The table lists the formation energies of 6 crystals that contain aluminium, calculated with r2SCAN in GPAW 26.7.0. The column for mean atomic mass is derived from the formula of each crystal and involves no calculation.

```
crystal,formation energy (eV/atom),mean atomic mass (u)
ScAl3O6 (Cm),-3.29,22.2
Al6Co2RhRu3 (Cmmm),-0.75,57.2
Al2Ni2Cu3Ag (Pmm2),-0.17,58.7
AlAgSeS (R3m),-0.67,61.5
Ga3AlN4 (Pm-3m),-0.48,36.5
AlIn2B2Sb5 (C222_1),0.17,88.7
```

In general, a higher formation energy goes with a higher mean atomic mass in this table. Compare Al2Ni2Cu3Ag and AlAgSeS: the formation energy is -0.17 eV/atom for Al2Ni2Cu3Ag and -0.67 eV/atom for AlAgSeS, so Al2Ni2Cu3Ag has the higher formation energy. Its mean atomic mass is nevertheless lower, at 58.7 u against 61.5 u. AlIn2B2Sb5 shows the highest formation energy in the table (0.17 eV/atom). The lowest formation energy belongs to ScAl3O6 (-3.29 eV/atom).

Whether each of these crystals can actually be made is not shown by such calculations, and some exist only on paper.